Density of states near the Fermi level and work function in a set of films with (111) faces

For 10 films with (111) faces, the density of states near the Fermi level and work function were calculated with r2SCAN using the unnamed plane-wave code, and the results are collected in the table below.

```
crystal       crystal structure                     film  DOS within 0.2 eV of the Fermi level (states/eV per atom)  work function (eV)
Mg2Sc6O(111)              Fm-3m                    5.2 Å                                                       1.62                 3.9
Sc6In2O(111)              Fm-3m                   15.4 Å                                                       1.21                 3.9
NbCd3(111)           Cu3Au type                    4.9 Å                                                       1.00                 4.2
VIr3(111)            Cu3Au type                    6.6 Å                                                       0.93                 5.3
TiH2(111)              fluorite                   12.8 Å                                                       0.62                 4.1
Ti2Al3(111)                   –  12 Å, Ti at the surface                                                       0.58                 4.4
Sn(111)                     fcc                   11.2 Å                                                       0.52                 4.2
Al(111)                       –  12 Å, Al at the surface                                                       0.47                 4.1
Al3In2(111)                   –  12 Å, In at the surface                                                       0.43                 3.7
Cu3Au(111)                    –  11 Å, Cu at the surface                                                       0.35                 4.9
```

Of the crystals listed, Mg2Sc6O(111) has the highest density of states near the Fermi level, at 1.62 states/eV per atom, and Cu3Au(111) the lowest density of states near the Fermi level, at 0.35 states/eV per atom. The work function and the density of states near the Fermi level do not appear to be related in any consistent way here. The 3 crystals that contain aluminium have a mean density of states near the Fermi level of 0.49 states/eV per atom, against 0.89 states/eV per atom for the rest.